Computed longitudinal speed of sound, transverse speed of sound, lattice parameter a and shear modulus of crystals of space group Im-3m

Here we have 7 crystals of space group Im-3m, and the table gives their longitudinal speed of sound, transverse speed of sound, lattice parameter a and shear modulus as we calculate them with r2SCAN in the unnamed plane-wave code.

```
crystal   longitudinal speed of sound (km/s)  transverse speed of sound (km/s)   a (Å)  shear modulus (GPa)
W3MoO12                                8.197                               4.6  7.5895                134.2
Li4Mg3Bi                               4.244                               2.6  6.8709                 20.7
YSc3Cu4                                5.163                               2.8  6.5916                 44.0
AlGa3Co4                               6.230                               3.4  5.6769                 97.7
Y3ScCu4                                4.651                               2.5  6.8214                 37.2
Al4NiRu3                               7.046                               4.0  5.9100                123.5
Sc4AlRu3                               5.873                               3.1  6.4730                 61.1
```

If we plot lattice parameter a against shear modulus for these crystals, we get no clear pattern. The lattice parameter a runs from 5.6769 Å for AlGa3Co4 up to 7.5895 Å for W3MoO12.